Crystals of space group Pmna and their calculated mean nearest-neighbour distance and density

Calculations with UPET 0.3.1 at the PET-OMAD-S level yielded the mean nearest-neighbour distance and density reported below for 8 crystals of space group Pmna. The mean atomic mass given in the table follows from the composition alone and does not depend on the calculations.

| crystal | mean atomic mass (u) | mean nearest-neighbour distance (Å) | density (g/cm³) |
|---|---|---|---|
| ZrTiTa2W2 | 145 | 2.7397 | 13.68 |
| HgTe5 | 140 | 2.9907 | 7.49 |
| SnSb | 120 | 3.0425 | 7.25 |
| ZnTe5 | 117 | 2.9085 | 7.05 |
| CdTe5 | 125 | 2.9937 | 6.78 |
| ScTaPb2S6 | 83 | 2.5151 | 6.24 |
| GeSn | 96 | 2.5632 | 5.61 |
| SiGe | 50 | 2.3775 | 3.93 |

A higher mean atomic mass is mostly found in crystals whose density is also higher. Not all pairs follow the trend. For SnSb, the density is higher than for CdTe5 (7.25 g/cm³ against 6.78 g/cm³), while the mean atomic mass of SnSb (120 u) is lower than that of CdTe5 (125 u). The atoms of CdTe5 take up more room than those of SnSb (30.64 Å³ against 27.56 Å³ per atom), and this outweighs their greater mass, so that CdTe5 is the less dense of the two.